## Calculated minimum optical phonon frequency and formation energy of crystals of three elements

We calculated the minimum optical phonon frequency and formation energy of 8 crystals of three elements. The method was MACE-MPA-0, and the program was MACE. Unlike the other columns, the mean atomic mass follows directly from the formula.

| crystal | structure | min. optical phonon at Γ (cm⁻¹) | formation energy (eV/atom) | mean atomic mass (u) |
|---|---|---|---|---|
| Y2CO | R-3m | 122 | −1.82 | 51 |
| MgCdSe2 | R3m | 45 | −0.94 | 74 |
| TaMo2N3 | P-62m | 147 | −0.57 | 69 |
| TaNb3C3 | R3m | 69 | −0.55 | 71 |
| CoNiB2 | Pmn2_1 | 162 | −0.31 | 35 |
| In8NiAu | C222 | 39 | −0.08 | 117 |
| Nb2Cd3P4 | P-43m | 23 | −0.08 | 72 |
| Fe4Co3Ni | P4/mmm | 129 | −0.02 | 57 |

In most cases, a crystal with a higher mean atomic mass has a lower minimum optical phonon frequency. This is a tendency, not a law. Y2CO and TaMo2N3 are a counterexample. With 69 u against 51 u, TaMo2N3 has the higher mean atomic mass. But its minimum optical phonon frequency is higher: 147 cm⁻¹, against 122 cm⁻¹ for Y2CO. The minimum optical phonon frequency ranges from 23 cm⁻¹ for Nb2Cd3P4 to 162 cm⁻¹ for CoNiB2.